Table of mean nearest-neighbour distance and work function for films with (010) faces that contain silicon

For 8 films with (010) faces that contain silicon, the mean nearest-neighbour distance and work function were calculated with LDA using VASP, and the results are collected in the following table.

| crystal | crystal structure | film | mean nearest-neighbour distance (Å) | work function (eV) |
|---|---|---|---|---|
| PtSi(010) | Pnma | 9.0 Å | 2.370 | 5.211 |
| TiTaSi4(010) | P2_1/m | 5.3 Å | 2.462 | 4.763 |
| ZrTiSi4(010) | Pmmn | 7.2 Å | 2.471 | 4.611 |
| TiSi(010) | Cmmm | 4.1 Å | 2.585 | 3.899 |
| NiPtSi2(010) | Pmc2_1 | 17.2 Å | 2.302 | 4.971 |
| TiSi2(010) | – | 8 Å, Si at the surface | 2.479 | 4.746 |
| ZrPtSi(010) | Pnma | 7.8 Å | 2.505 | 4.680 |
| Zr2Ti3Si5(010) | – | 10 Å, Zr at the surface | 2.612 | 3.509 |

A larger mean nearest-neighbour distance usually goes together with a smaller work function in this table. A case that does not fit is that of PtSi(010) and NiPtSi2(010). The mean nearest-neighbour distance is 2.370 Å for PtSi(010) and 2.302 Å for NiPtSi2(010), and the work function is 5.211 eV and 4.971 eV, so the crystal with the larger mean nearest-neighbour distance here has the larger work function. The largest mean nearest-neighbour distance in the table belongs to Zr2Ti3Si5(010) (2.612 Å), while NiPtSi2(010) has the smallest (2.302 Å).